**Calculated band gap, formation energy and mean nearest-neighbour distance for crystals that contain barium**

Listed below are 11 crystals that contain barium. Their band gap, formation energy and mean nearest-neighbour distance were calculated in VASP 6.6.1 with LDA. Unlike the other columns, mean atomic mass follows directly from the formula.

```json
[
  {"crystal": "BaHfH6", "structure": "C2/m", "band gap (eV)": 0.0, "formation energy (eV/atom)": -0.4410, "mean nearest-neighbour distance (Å)": 2.0301, "mean atomic mass (u)": 40},
  {"crystal": "Ba2Sr2BiSb", "structure": "Imm2", "band gap (eV)": 0.0, "formation energy (eV/atom)": -0.8519, "mean nearest-neighbour distance (Å)": 3.4300, "mean atomic mass (u)": 130},
  {"crystal": "BaCa2As2", "structure": "P-3m1", "band gap (eV)": 1.3, "formation energy (eV/atom)": -1.2095, "mean nearest-neighbour distance (Å)": 2.9933, "mean atomic mass (u)": 73},
  {"crystal": "Ba2TiNbSe6", "structure": "P-3m1", "band gap (eV)": 0.0, "formation energy (eV/atom)": -1.4370, "mean nearest-neighbour distance (Å)": 2.7362, "mean atomic mass (u)": 89},
  {"crystal": "BaSr2Sn3O9", "structure": "P4/mmm", "band gap (eV)": 1.4, "formation energy (eV/atom)": -2.6197, "mean nearest-neighbour distance (Å)": 2.1902, "mean atomic mass (u)": 54},
  {"crystal": "Ba2TaSnO6", "structure": "P4/mmm", "band gap (eV)": 0.0, "formation energy (eV/atom)": -2.9605, "mean nearest-neighbour distance (Å)": 2.1816, "mean atomic mass (u)": 67},
  {"crystal": "BaSr5O6", "structure": "P-62m", "band gap (eV)": 2.8, "formation energy (eV/atom)": -3.0134, "mean nearest-neighbour distance (Å)": 2.5006, "mean atomic mass (u)": 56},
  {"crystal": "Ba2LiLaTi4O12", "structure": "I4/mmm", "band gap (eV)": 1.8, "formation energy (eV/atom)": -3.4814, "mean nearest-neighbour distance (Å)": 2.0862, "mean atomic mass (u)": 40},
  {"crystal": "Ba4Sc2TaNbO12", "structure": "I4/mmm", "band gap (eV)": 0.7, "formation energy (eV/atom)": -3.5143, "mean nearest-neighbour distance (Å)": 2.1516, "mean atomic mass (u)": 55},
  {"crystal": "BaCaZr2O6", "structure": "P4/mmm", "band gap (eV)": 3.2, "formation energy (eV/atom)": -3.6043, "mean nearest-neighbour distance (Å)": 2.2127, "mean atomic mass (u)": 46},
  {"crystal": "BaSrZr2O6", "structure": "Amm2", "band gap (eV)": 3.2, "formation energy (eV/atom)": -3.6771, "mean nearest-neighbour distance (Å)": 2.1914, "mean atomic mass (u)": 50}
]
```

Mostly, a crystal with a larger band gap has a lower formation energy. An exception is BaCa2As2: its band gap is larger than that of Ba2TaSnO6 (1.3 eV against 0.0 eV), yet its formation energy is higher (-1.2095 eV/atom against -2.9605 eV/atom).

A further exception: although the band gap of BaSr2Sn3O9 (1.4 eV) is larger than that of Ba4Sc2TaNbO12 (0.7 eV), the formation energy of BaSr2Sn3O9 (-2.6197 eV/atom) is higher than that of Ba4Sc2TaNbO12 (-3.5143 eV/atom). Averaged over the 7 crystals that contain oxygen, formation energy is -3.2672 eV/atom. The remaining crystals average -0.9849 eV/atom. Formation energy ranges from -3.6771 eV/atom for BaSrZr2O6 to -0.4410 eV/atom for BaHfH6.